## Density of states near the Fermi level, mean nearest-neighbour distance, energy above the bulk and work function across sheets that contain molybdenum

For 9 sheets that contain molybdenum the table gives density of states near the Fermi level, mean nearest-neighbour distance, energy above the bulk and work function, each value calculated at the r2SCAN+rVV10 level with VASP 6.6.1.

```
crystal               form  DOS within 0.2 eV of the Fermi level (states/eV per atom)  mean nearest-neighbour distance (Å)  energy above the bulk (J/m²)  work function (eV)
NbMoS4            2 layers                                                      0.411                                 2.42                          0.40                6.23
TaMoS4            2 layers                                                      0.372                                 2.42                          0.40                6.14
NbWMoS6           2 layers                                                      0.322                                 2.41                          0.42                6.04
MoSnSe2S2     single layer                                                      0.304                                 2.49                          0.37                5.99
Ti2MoSn2Se10  single layer                                                      0.433                                 2.57                          0.32                5.66
TaMoSe4       single layer                                                      0.515                                 2.55                          0.39                5.61
ZrMoTe2Se2    single layer                                                      0.498                                 2.66                          0.34                5.00
ReMoS4            2 layers                                                      0.513                                 2.39                          0.42                4.57
ReMoSe4           2 layers                                                      0.463                                 2.51                          0.40                4.39
```

Looking across the table, a larger mean nearest-neighbour distance tends to come with a lower energy above the bulk. The tendency does not hold for every pair. TaMoSe4 has the larger mean nearest-neighbour distance (2.55 Å against 2.49 Å for MoSnSe2S2), yet its energy above the bulk of 0.39 J/m² is higher than that of MoSnSe2S2, at 0.37 J/m². Of the crystals here, 5 contain selenium. Their mean energy above the bulk is 0.36 J/m², against 0.41 J/m² for the others.